Point defects in crystals that contain molybdenum: gap between filled and empty levels and defect formation energy

The table below lists the gap between filled and empty levels and defect formation energy of 11 point defects in crystals that contain molybdenum. All values were calculated with r2SCAN+D3(BJ) in VASP.

\begin{tabular}{lrrrr}
\hline
crystal & crystal structure & defect & gap between filled and empty levels (eV) & defect formation energy (eV) \\
\hline
WMo3S8 & Imm2 & S vacancy (site 4 of 4), cell of 23 atoms & 0.457 & 3.5 \\
Mo4Te3Se4S & P3m1 & Se-on-S antisite, cell of 48 atoms & 0.177 & 0.3 \\
WMo3Se8 & P-6m2 & Se vacancy (site 4 of 4), cell of 47 atoms & 0.306 & 3.2 \\
Mo2TeSe2S & P3m1 & F interstitial, cell of 25 atoms & 0.000 & -0.3 \\
WMoSe2S2 & P3m1 & O interstitial, cell of 37 atoms & 0.208 & 0.0 \\
W2Mo2Se3S5 & P3m1 & W vacancy (next to 6 S), cell of 35 atoms & 0.000 & 5.8 \\
WMo3TeS7 & P3m1 & H interstitial, cell of 37 atoms & 0.000 & 0.9 \\
Mo2SBr2 & Cmcm & S vacancy (4-fold site), cell of 29 atoms & 1.332 & 3.4 \\
MoSeS & P-3m1 & Mo interstitial, cell of 25 atoms & 0.000 & 1.8 \\
W2Mo2Se7S & Pm & Mo vacancy (next to 6 Se), cell of 23 atoms & 0.000 & 5.2 \\
Mo4Te3SeS4 & Cm & Te-on-S antisite (site 2 of 4), cell of 24 atoms & 0.760 & 1.1 \\
\hline
\end{tabular}

If the defect formation energy and the gap between filled and empty levels of the crystals are compared, no clear pattern is found.